This table summarises the density of states near the Fermi level, work function and surface energy of 16 films with (11-20) faces. Each value comes from a PBEsol calculation run in Quantum ESPRESSO.

```json
[
  {"crystal": "Zr2AlC(11-20)", "crystal structure": "P6_3/mmc", "film": "6.6 Å", "DOS within 0.2 eV of the Fermi level (states/eV per atom)": 0.68, "work function (eV)": 3.0, "surface energy (J/m²)": 2.1},
  {"crystal": "ScTaC2(11-20)", "crystal structure": "R-3m", "film": "9.5 Å", "DOS within 0.2 eV of the Fermi level (states/eV per atom)": 0.29, "work function (eV)": 3.7, "surface energy (J/m²)": 3.4},
  {"crystal": "HfSn(11-20)", "crystal structure": "R-3m", "film": "8.0 Å", "DOS within 0.2 eV of the Fermi level (states/eV per atom)": 0.52, "work function (eV)": 3.7, "surface energy (J/m²)": 1.2},
  {"crystal": "ZrN(11-20)", "crystal structure": "NiAs type", "film": "11.1 Å", "DOS within 0.2 eV of the Fermi level (states/eV per atom)": 0.56, "work function (eV)": 3.7, "surface energy (J/m²)": 2.8},
  {"crystal": "Sc4CdPb(11-20)", "crystal structure": "P-6m2", "film": "10.0 Å", "DOS within 0.2 eV of the Fermi level (states/eV per atom)": 1.43, "work function (eV)": 3.8, "surface energy (J/m²)": 1.2},
  {"crystal": "ZrNbN2(11-20)", "crystal structure": "P-6m2", "film": "7.6 Å", "DOS within 0.2 eV of the Fermi level (states/eV per atom)": 0.64, "work function (eV)": 3.9, "surface energy (J/m²)": 2.7},
  {"crystal": "HfMoN2(11-20)", "crystal structure": "P-6m2", "film": "6.0 Å", "DOS within 0.2 eV of the Fermi level (states/eV per atom)": 0.89, "work function (eV)": 4.0, "surface energy (J/m²)": 1.9},
  {"crystal": "TaC(11-20)", "crystal structure": "WC type", "film": "4.5 Å", "DOS within 0.2 eV of the Fermi level (states/eV per atom)": 0.55, "work function (eV)": 4.2, "surface energy (J/m²)": 2.9},
  {"crystal": "ZnAl4Pd(11-20)", "crystal structure": "R-3m", "film": "6.2 Å", "DOS within 0.2 eV of the Fermi level (states/eV per atom)": 0.45, "work function (eV)": 4.5, "surface energy (J/m²)": 1.3},
  {"crystal": "NbGaC2(11-20)", "crystal structure": "P-3m1", "film": "5.3 Å", "DOS within 0.2 eV of the Fermi level (states/eV per atom)": 0.26, "work function (eV)": 4.6, "surface energy (J/m²)": 1.9},
  {"crystal": "NbWMo(11-20)", "crystal structure": "P3m1", "film": "9.0 Å", "DOS within 0.2 eV of the Fermi level (states/eV per atom)": 0.72, "work function (eV)": 4.6, "surface energy (J/m²)": 3.1},
  {"crystal": "CoPd(11-20)", "crystal structure": "R-3m", "film": "6.6 Å", "DOS within 0.2 eV of the Fermi level (states/eV per atom)": 1.27, "work function (eV)": 4.6, "surface energy (J/m²)": 2.1},
  {"crystal": "LiNiSO(11-20)", "crystal structure": "R3m", "film": "4.6 Å", "DOS within 0.2 eV of the Fermi level (states/eV per atom)": 0.67, "work function (eV)": 4.8, "surface energy (J/m²)": 0.9},
  {"crystal": "AlB2(11-20)", "crystal structure": "P6/mmm", "film": "7.5 Å", "DOS within 0.2 eV of the Fermi level (states/eV per atom)": 0.18, "work function (eV)": 4.9, "surface energy (J/m²)": 2.3},
  {"crystal": "Be2GaCo4Ge(11-20)", "crystal structure": "R-3m", "film": "3.8 Å", "DOS within 0.2 eV of the Fermi level (states/eV per atom)": 1.58, "work function (eV)": 4.9, "surface energy (J/m²)": 2.4},
  {"crystal": "Ni2Ge(11-20)", "crystal structure": "P6_3/mmc", "film": "7.9 Å", "DOS within 0.2 eV of the Fermi level (states/eV per atom)": 0.67, "work function (eV)": 5.0, "surface energy (J/m²)": 1.5}
]
```

At 1.58 states/eV per atom, the density of states near the Fermi level of Be2GaCo4Ge(11-20) is the highest in the set. At the other end, AlB2(11-20) has a density of states near the Fermi level of 0.18 states/eV per atom. The surface energy does not appear to follow the density of states near the Fermi level in any consistent way here. A near-identical density of states near the Fermi level, 0.68 states/eV per atom for Zr2AlC(11-20) and 0.67 states/eV per atom for LiNiSO(11-20), does not bring a similar surface energy. The values are 2.1 J/m² and 0.9 J/m². The 4 crystals that contain carbon have a mean density of states near the Fermi level of 0.45 states/eV per atom, compared with 0.80 states/eV per atom for the rest.